The 14 crystals that contain oxygen in the table below were treated with HSE06@PBE in GPAW, and their calculated band gaps are listed. All calculations were carried out on structures relaxed beforehand with PBE. The mean atomic mass given in the table is derived from the composition alone and is not a result of the calculations.

```
crystal,structure,band gap (eV),mean atomic mass (u)
MgZn2Sn3O6,P3m1,2.02,50.60
ZnCdRh4O8,F-43m,2.33,51.24
Mg2ZnGeO4,P2/m,2.71,31.33
Na4SeO5,P-1,2.98,25.09
ZrSiO4,Pmmm,3.42,30.55
Ga3InB4O12,R32,4.08,27.96
LuAl2BiO6,R3,4.25,53.39
NaHO,Cmcm,4.58,13.33
LaAlO3,P6_3/mmc,4.90,42.78
BaSrZr2O6,Pmm2,5.06,50.34
Sr2ZrHfO6,P4mm,5.32,54.09
ZnBe5O6,Cm,6.00,17.20
Na4WMoO8,F-43m,6.30,35.70
HfSiO4,R-3m,6.36,45.10
```

The mean atomic mass gives no useful indication of the band gap for the crystals listed here.